# Crystals that contain copper: density, c-axis lattice thermal conductivity at 300 K and maximum zone-centre phonon frequency without LO shift

We calculate the density, c-axis lattice thermal conductivity at 300 K and maximum zone-centre phonon frequency without LO shift of 6 crystals that contain copper with PET-OMAD-S in UPET and collect the values in the table below. We obtain the mean atomic mass from the formula, not from the calculations.

```
crystal	density (g/cm³)	mean atomic mass (u)	c-axis lattice thermal conductivity at 300 K (W/(m K))	max. phonon at Γ, no LO shift (cm⁻¹)
Cu3SbTe4 (I-42m)	6.24	102.85	2.6	187
In2CuAsTe2 (I-4m2)	5.90	103.88	6.2	206
InCuSe2 (P3m1)	5.81	84.08	2.8	226
In2CuAsS2 (I-4m2)	5.18	72.04	4.5	298
Cu2ZnSnS4 (I-4)	4.70	54.93	10.0	334
Zn2AlCuS4 (I-42m)	3.89	43.69	14.2	426
```

A higher c-axis lattice thermal conductivity at 300 K tends to go with a lower density. In2CuAsTe2 and InCuSe2 go against this tendency: In2CuAsTe2 has the higher c-axis lattice thermal conductivity at 300 K (6.2 W/(m K) against 2.8 W/(m K)), yet its density is higher (5.90 g/cm³ against 5.81 g/cm³).